# Table of elastic constant C12 and formation energy: crystals of space group P4/mmm

The table lists 10 crystals of space group P4/mmm with their elastic constant C12 and formation energy, all calculated with PET-OMat-S in UPET 0.3.1.

```json
[
  {"crystal": "YSn2Pb", "C12 (GPa)": 45.89, "formation energy (eV/atom)": -0.39},
  {"crystal": "Mn6GeSnC2", "C12 (GPa)": 58.85, "formation energy (eV/atom)": -0.11},
  {"crystal": "Cu4As2S", "C12 (GPa)": 59.20, "formation energy (eV/atom)": 0.23},
  {"crystal": "CuGeTe2", "C12 (GPa)": 61.42, "formation energy (eV/atom)": 0.03},
  {"crystal": "Fe6CoPt", "C12 (GPa)": 68.82, "formation energy (eV/atom)": -0.06},
  {"crystal": "CoNi2Pt3", "C12 (GPa)": 106.19, "formation energy (eV/atom)": -0.10},
  {"crystal": "Mn5Mo3", "C12 (GPa)": 145.07, "formation energy (eV/atom)": 0.10},
  {"crystal": "Fe4Co5Ni", "C12 (GPa)": 171.10, "formation energy (eV/atom)": -0.02},
  {"crystal": "CrMoC2", "C12 (GPa)": 203.08, "formation energy (eV/atom)": 0.13},
  {"crystal": "TiMoN2", "C12 (GPa)": 298.74, "formation energy (eV/atom)": -0.94}
]
```

The formation energies do not follow the elastic constants C12 in any clear way in these data.